Using UPET 0.3.1 and PET-OMAD-S, the formation energy, density and mean nearest-neighbour distance were calculated for 7 crystals of two elements. The results are tabulated below.

```
crystal	structure	formation energy (eV/atom)	density (g/cm³)	mean nearest-neighbour distance (Å)
Ca2In	Pnma	-0.4018	3.51	3.2510
TeSe3	Im-3m	0.0602	6.34	2.8794
ZnAg	CsCl type	-0.0718	9.52	2.6977
TaSi	I-4m2	0.0872	10.55	2.5256
Ga2Se3	P6_122	-0.5335	5.08	2.3891
Hf3C2	P6_3/mmc	-0.7817	12.39	2.2309
NbN	zinc blende	-0.8638	6.76	2.0436
```

- Taken as a whole, the entries with a higher formation energy also show a larger mean nearest-neighbour distance in most cases.
- One departure concerns TaSi and Ca2In. The formation energy is 0.0872 eV/atom for TaSi and -0.4018 eV/atom for Ca2In, while the mean nearest-neighbour distance is 2.5256 Å and 3.2510 Å respectively, so the mean nearest-neighbour distance of TaSi is smaller despite the higher formation energy.
- The largest mean nearest-neighbour distance in the table belongs to Ca2In (3.2510 Å), and the smallest to NbN (2.0436 Å).